The following surface energy and mean nearest-neighbour distance values were obtained from SevenNet calculations with SevenNet-0. The set comprised 8 films that contain tantalum.

```
crystal        crystal structure   film  surface energy (J/m²)  mean nearest-neighbour distance (Å)
TaW6(010)                   Fmmm  9.0 Å                    3.1                               2.6810
TaV(100)                  P2_1/m  8.3 Å                    3.0                               2.5978
TaNb(010)                   Cmmm  4.6 Å                    2.2                               2.6856
HfTaCN(11-20)                R3m  7.9 Å                    2.2                               2.1353
Hf2TaC3(001)              I4/mmm  6.8 Å                    1.7                               2.2271
Ta2NbSi6(001)               C222  6.6 Å                    1.6                               2.5865
TaN(10-10)             NiAs type  5.0 Å                    1.4                               2.1252
TaAlO4(110)                 C2/m  7.2 Å                    0.7                               1.8169
```

In most cases, the crystals with the higher surface energy also showed the larger mean nearest-neighbour distance. The trend did not hold for HfTaCN(11-20) compared with Ta2NbSi6(001). Although HfTaCN(11-20) had the higher surface energy (2.2 J/m² versus 1.6 J/m²), its mean nearest-neighbour distance (2.1353 Å) was smaller than that of Ta2NbSi6(001) (2.5865 Å).